**Films with (001) faces: electron affinity, surface energy, ionisation energy and maximum atomic spin moment**

The table lists the electron affinity, surface energy, ionisation energy and maximum atomic spin moment of 7 films with (001) faces, all calculated with PBE in VASP 6.6.1.

| crystal | crystal structure | film | electron affinity (eV) | surface energy (J/m²) | ionisation energy (eV) | max. spin moment of an atom (μB) |
|---|---|---|---|---|---|---|
| NaMnF4(001) | P2_1/c | 8.4 Å | 5.15 | 0.248 | 6.70 | 3.70 |
| CoSe2(001) | Pa-3 | 5.8 Å | 4.56 | 0.372 | 4.89 | 0.89 |
| NaTmO2(001) | I4_1/amd | 10.3 Å | 3.58 | 0.594 | 3.88 | 1.80 |
| NaGdO2(001) | I4_1/amd | 10.6 Å | 1.45 | 0.630 | 3.88 | 6.77 |
| Fe2TeO6(001) | P4_2/mnm | 9.0 Å | 5.52 | 0.848 | 5.64 | 3.77 |
| FeSiO3(001) | C2/c | 5.0 Å | 4.77 | 0.854 | 5.25 | 3.71 |
| NiWO4(001) | P2/c | 7.4 Å | 6.04 | 1.165 | 6.59 | 1.56 |

Knowing the electron affinity of a crystal in this table tells us little about its maximum atomic spin moment. The maximum atomic spin moment is largest for NaGdO2(001) and smallest for CoSe2(001): 6.77 μB against 0.89 μB.